# Crystals of two elements: mean nearest-neighbour distance and band gap

Each row gives mean nearest-neighbour distance and band gap for one of 11 crystals of two elements. The values come from r2SCAN+D3(BJ) calculations in the unnamed plane-wave code.

```
crystal  structure  mean nearest-neighbour distance (Å)  band gap (eV)
SrTe     rock salt                                3.331            2.1
AlS       P6_3/mmc                                2.305            1.9
SiTe2         C2/c                                2.522            0.5
ZrS2     CdI2 type                                2.563            1.2
InN            R3m                                2.157            0.0
LiAg     CsCl type                                2.682            0.0
Ta2O5         C2/c                                1.889            3.7
PdSe2        Fd-3m                                2.501            0.2
BSb       wurtzite                                2.257            1.0
PdSe2         Pnnm                                2.447            0.0
SrSi2       P4_132                                2.666            0.0
```

No clear link between the mean nearest-neighbour distance and the band gap is seen here. The largest mean nearest-neighbour distance is found for SrTe, with 3.331 Å. The smallest is found for Ta2O5, with 1.889 Å.